# Band gaps of crystals of two elements

Using VASP with HSE06, we computed the band gaps of 8 crystals of two elements, and the table reports the results. Relaxation of the crystal structures had been carried out earlier, with r2SCAN. The mean atomic mass needs no calculation, since it follows from the chemical formula alone.

| crystal | mean atomic mass (u) | band gap (eV) |
|---|---|---|
| AlP (P4_2/mnm) | 29 | 2.51 |
| WO3 (Cmcm) | 58 | 2.39 |
| NbAg (CsCl type) | 100 | 0.00 |
| KS (NiAs type) | 36 | 0.00 |
| Si7Sn (I-42m) | 39 | 1.02 |
| LaN (rock salt) | 76 | 0.81 |
| NiSi (Pnma) | 43 | 0.00 |
| SnO2 (P4_2/nmc) | 50 | 2.63 |

No systematic connection between the band gap and the mean atomic mass is apparent in these results.